**Calculated Young's modulus, elastic constant C12 and elastic constant C11 of crystals of two elements**

All of the numbers in the following table come from calculations with optPBE-vdW, run in VASP. They give the Young's modulus, elastic constant C12 and elastic constant C11 of 7 crystals of two elements.

```
crystal          Young's modulus (GPa)  C12 (GPa)  C11 (GPa)
Mn2Al (I4/mmm)                     310     113.34      346.7
BeO (rock salt)                    340     214.25      287.2
MnAl2 (P4/mmm)                     172       3.03      222.0
MnGa2 (P4/mmm)                     149      -2.68      205.5
CdO (rock salt)                    123      95.76      187.7
PbO (rock salt)                    101      53.17      157.3
MnIn2 (P4/mmm)                      89       7.56      123.5
```

Reading down the column, we find that the Young's modulus is highest for BeO, at 340 GPa, and lowest for MnIn2, at 89 GPa. There is a clear trend between the elastic constant C11 and the Young's modulus. On the whole, the crystals with a higher elastic constant C11 also show a higher Young's modulus.

The comparison of Mn2Al with BeO goes against the trend. Although Mn2Al has the higher elastic constant C11 of the two, 346.7 GPa rather than 287.2 GPa, its Young's modulus is lower: 310 GPa against 340 GPa. In MnAl2 172 GPa, MnGa2 149 GPa, MnIn2 89 GPa, one element is exchanged for the next heavier member of its group, and each exchange lowers the Young's modulus.